The values in the following table, the minimum direct gap, elastic constant C12, refractive index and volume per atom of 11 crystals that contain sulfur, were obtained from PBEsol calculations in VASP 6.6.1.

```
crystal            minimum direct gap (eV)  C12 (GPa)  long-wavelength refractive index  volume per atom (Å³)
Be3HgSe2S2 (P3m1)                      1.4      45.96                             2.603                 18.03
ScCuS2 (P3m1)                          1.5      65.26                             3.316                 17.56
HfSiS4 (I4_1/amd)                      1.8      32.44                             2.963                 20.38
ZnAlPS (R3m)                           2.0      53.82                             2.672                 19.83
MgBeCdS3 (P3m1)                        2.1      45.79                             2.276                 20.32
Li2CuPS4 (I-4)                         2.1      33.56                             2.409                 18.25
ZnSiCS (P3m1)                          2.2      74.14                             2.796                 13.83
SiS2 (I-42d)                           3.0      -3.38                             2.343                 21.65
HfSO (P2_13)                           3.5     115.09                             2.701                 14.87
CdSO4 (I-4)                            4.1       5.98                             1.549                 17.76
LiCSN (R3m)                            4.8      11.25                             1.609                 20.31
```

Crystals with a higher elastic constant C12 tend to have a smaller volume per atom. Not every pair fits, however. Compared with CdSO4, MgBeCdS3 has the higher elastic constant C12, 45.79 GPa against 5.98 GPa, and still its volume per atom of 20.32 Å³ is larger than the 17.76 Å³ of CdSO4. Among these crystals, SiS2 has the lowest elastic constant C12, -3.38 GPa, and HfSO the highest, 115.09 GPa.